Listed below are 11 point defects in crystals that contain nickel together with their outward shift of the neighbours, defect formation energy and maximum shift of a host atom, as calculated with MACE-MPA-0 in MACE.

```
crystal     crystal structure                                                             defect  mean outward shift of neighbours (Å)  defect formation energy (eV)  max. shift of a host atom (Å)
TiNiGe                   Pnma                                Ti-on-Ge antisite, cell of 24 atoms                                 0.035                           2.4                          0.144
CoNi3                  I4/mmm                                Ni-on-Co antisite, cell of 32 atoms                                 0.007                           0.0                          0.008
LiAlNi4Se8              F-43m                                Se-on-Ni antisite, cell of 28 atoms                                 0.211                           1.6                          0.248
Co2NiSi6                P-3m1                                Si-on-Ni antisite, cell of 36 atoms                                 0.089                           2.9                          0.093
SrGa2NiPt              P4/nmm                  Ni-on-Ga antisite (4-fold site), cell of 30 atoms                                -0.005                           1.1                          0.105
CoNiPt                   P3m1                                Co-on-Pt antisite, cell of 27 atoms                                -0.040                           0.0                          0.059
NiCu                     R-3m                                       Ni vacancy, cell of 31 atoms                                -0.016                           1.4                          0.039
Zn2Ni2SbAs               P4mm                                       Zn vacancy, cell of 23 atoms                                -0.094                           0.6                          0.292
CoNiSi4                P4/mmm                                Co-on-Ni antisite, cell of 24 atoms                                -0.033                          -0.4                          0.033
Be4NiSi                 F-43m                                       Ni vacancy, cell of 23 atoms                                -0.003                           2.3                          0.024
Li2Mg4NiPt               R-3m  Pt-on-Mg antisite (next to 4 Li, 1 Ni and 3 Pt), cell of 32 atoms                                -0.056                          -0.2                          0.271
```

In this set, no crystal exceeds the Se-on-Ni antisite in LiAlNi4Se8 in outward shift of the neighbours (0.211 Å), and none falls below the Zn vacancy in Zn2Ni2SbAs (-0.094 Å). There is a general tendency for the defect formation energy to be higher where the outward shift of the neighbours is larger. A counterexample is provided by the Ni-on-Co antisite in CoNi3 and the Ni vacancy in NiCu. With an outward shift of the neighbours of 0.007 Å, the Ni-on-Co antisite in CoNi3 lies above the Ni vacancy in NiCu at -0.016 Å, but its defect formation energy, at 0.0 eV, is lower than the 1.4 eV found for the Ni vacancy in NiCu.